Calculations with MACE-MPA-0 in MACE gave the longitudinal speed of sound, shear modulus and mean nearest-neighbour distance shown here. The set covers 8 crystals of four elements.

```
crystal,structure,longitudinal speed of sound (km/s),shear modulus (GPa),mean nearest-neighbour distance (Å)
Zn2AgBiO4,Pmc2_1,3.5,15.1,2.09
Ba10Al10InSb,Pmm2,3.5,18.1,3.18
MgSnSeC,Amm2,4.8,28.6,2.29
Al2Ga4Sb3P3,Cm,5.0,33.2,2.46
RbGaSiO4,P6_3,5.5,35.0,1.88
SrScFe4Ge4,C2/m,4.4,39.3,2.49
Sc2TiGeO7,Cm,7.5,51.2,1.85
ZrHfCo4Ge4,Cmmm,5.4,67.5,2.43
```

The longitudinal speed of sound hardly separates RbGaSiO4 (5.5 km/s) from ZrHfCo4Ge4 (5.4 km/s). The shear modulus does, at 35.0 GPa and 67.5 GPa. In most cases, where the longitudinal speed of sound is higher, the shear modulus is higher. The trend fails for Al2Ga4Sb3P3 against SrScFe4Ge4. Longitudinal speed of sound: 5.0 km/s and 4.4 km/s. Shear modulus: 33.2 GPa and 39.3 GPa. The shear modulus of Al2Ga4Sb3P3 is lower despite the higher longitudinal speed of sound. Group 1: the 3 crystals that contain germanium, mean longitudinal speed of sound 5.8 km/s. Group 2: all others, mean longitudinal speed of sound 4.5 km/s.